**Calculated effective electron masses for crystals of space group C2/m**

The table lists the effective electron masses of 6 crystals of space group C2/m, calculated with LDA (VWN) in FLEUR. The crystal structures had been relaxed with PBE+D3(BJ) before these calculations. Unlike the other columns, the mean atomic mass was derived from the formula rather than calculated.

```
crystal      mean atomic mass (u)  electron mass (mₑ)
InSe                         96.9                0.19
InAuCl4                      75.6                0.41
PtSnS4                       73.7                0.39
Cd3Bi2S2Cl8                  73.5                0.71
LiBiCl4                      59.6                0.71
CaCdCl4                      49.0                0.45
```

Across the table, the mean atomic mass mostly decreased where the effective electron mass increased. Against this tendency, the effective electron mass of Cd3Bi2S2Cl8 (0.71 mₑ) exceeded that of CaCdCl4 (0.45 mₑ), while the mean atomic mass of Cd3Bi2S2Cl8, at 73.5 u, was higher than that of CaCdCl4, at 49.0 u.